## Table of minimum direct gap and lattice thermal conductivity at 300 K for crystals of three elements

The table lists minimum direct gap and lattice thermal conductivity at 300 K for 13 crystals of three elements, calculated with PBEsol in the unnamed code.

```
crystal            minimum direct gap (eV)  lattice thermal conductivity at 300 K (W/(m K))
LiAlO2 (P4_12_12)                      4.6                                            16.68
AlIn2Sb3 (Imm2)                        0.2                                            10.82
LiIO3 (P6_3)                           3.6                                             2.34
YPO4 (I4_1/amd)                        6.1                                            15.72
AlIn2P3 (Imm2)                         1.3                                            30.25
ZnSnP2 (I-42d)                         0.8                                            38.97
AlIn2As3 (Imm2)                        0.3                                            15.22
LiNbO3 (R3c)                           3.5                                             4.01
InPO4 (I4_1/amd)                       3.1                                             6.69
SiGe2C3 (P3m1)                         3.2                                           186.04
GaIn5P6 (P3m1)                         0.4                                            35.19
ScPO4 (I4_1/amd)                       5.0                                            16.13
NaAlO2 (P4_12_12)                      3.6                                             4.66
```

Sorting by minimum direct gap gives no recognizable pattern in lattice thermal conductivity at 300 K. The 7 crystals that contain oxygen have a mean lattice thermal conductivity at 300 K of 9.46 W/(m K), the others one of 52.75 W/(m K).